Below are the electron affinity, ionisation energy and band gap of 7 films that contain phosphorus. None of these values is measured: each was calculated with WC, using GPAW. Before these calculations, all structures were relaxed using PBE.

| crystal | crystal structure | film | electron affinity (eV) | ionisation energy (eV) | band gap (eV) |
|---|---|---|---|---|---|
| In2AsP(11-20) | P3m1 | 4.3 Å | 3.5 | 5.393 | 1.931 |
| GaP(110) | zinc blende | 9.7 Å | 4.3 | 5.327 | 1.018 |
| Ga5AsP4(010) | Cm | 7.9 Å | 4.1 | 5.318 | 1.189 |
| AlGaPN(11-20) | R3m | 5.3 Å | 4.7 | 5.300 | 0.623 |
| AlGa2P2N(100) | Imm2 | 7.3 Å | 4.7 | 5.163 | 0.417 |
| AlBPN(11-20) | P3m1 | 9.5 Å | 3.5 | 5.079 | 1.582 |
| GaIn2SbP2(11-20) | P3m1 | 8.5 Å | 4.0 | 4.895 | 0.898 |

Crystals with a larger electron affinity tend to have a smaller band gap, although the trend is not perfect. Compare GaP(110) with GaIn2SbP2(11-20): GaP(110) has the larger electron affinity (4.3 eV against 4.0 eV) but the larger band gap (1.018 eV against 0.898 eV). At the top of the range for band gap is In2AsP(11-20), with 1.931 eV. At the bottom is AlGa2P2N(100), with 0.417 eV.